**Calculated ionisation energy, band gap and electron affinity across films that contain antimony**

Here we compare 16 films that contain antimony by their ionisation energy, band gap and electron affinity. Every value comes from an r2SCAN calculation in the unnamed plane-wave code. A prior relaxation with PBE fixes the crystal structures used here.

```
crystal,crystal structure,film,ionisation energy (eV),band gap (eV),electron affinity (eV)
In2SbP(11-20),P3m1,4.4 Å,5.45,1.87,3.58
KSbSe2(001),P2/c,12.5 Å,5.04,1.40,3.64
GaIn4Sb5(11-20),R3m,4.6 Å,5.05,1.26,3.79
CaZn2Sb2(10-11),P-3m1,3.5 Å,4.47,1.03,3.45
In4SbAs3(11-20),P3m1,11.1 Å,5.04,0.86,4.18
Ca2MgZn3Sb4(10-11),–,"14 Å, Mg at the surface",3.62,0.78,2.84
Ca2Zn3CdSb4(10-11),–,"14 Å, Cd at the surface",4.10,0.67,3.42
Ge2BiSbTe5(010),Cm,12.3 Å,4.71,0.66,4.05
Ca2Zn3SnSb4(10-11),–,"14 Å, Sn at the surface",3.90,0.66,3.24
Ga2InSbAs2(11-20),P3m1,6.4 Å,5.10,0.61,4.49
Al3InSb2P2(010),Cm,6.3 Å,5.42,0.58,4.84
Al2Ga2SbAs3(11-20),R3m,6.2 Å,5.30,0.50,4.80
AuGe2SbTe5(11-20),P3m1,8.6 Å,4.83,0.46,4.37
Ga6Sb3AsP2(10-10),P31m,18.7 Å,4.61,0.40,4.21
Na6BiSb(11-20),P-6m2,13.6 Å,3.62,0.37,3.25
Al2Ga3SbAs4(010),Imm2,6.2 Å,5.02,0.21,4.81
```

Where the ionisation energy is higher, the electron affinity tends to be larger too. The trend does not hold for In2SbP(11-20) and Al2Ga3SbAs4(010). The ionisation energy of In2SbP(11-20) (5.45 eV) exceeds that of Al2Ga3SbAs4(010) (5.02 eV), while the electron affinity of In2SbP(11-20) (3.58 eV) is smaller than the 4.81 eV of Al2Ga3SbAs4(010).

A further counterexample comes from KSbSe2(001) and Ga6Sb3AsP2(10-10). KSbSe2(001) carries the higher ionisation energy (5.04 eV against 4.61 eV), and still its electron affinity comes out smaller, at 3.64 eV compared with 4.21 eV for Ga6Sb3AsP2(10-10). The 4 crystals that contain calcium have a mean ionisation energy of 4.02 eV, while the others average 4.93 eV.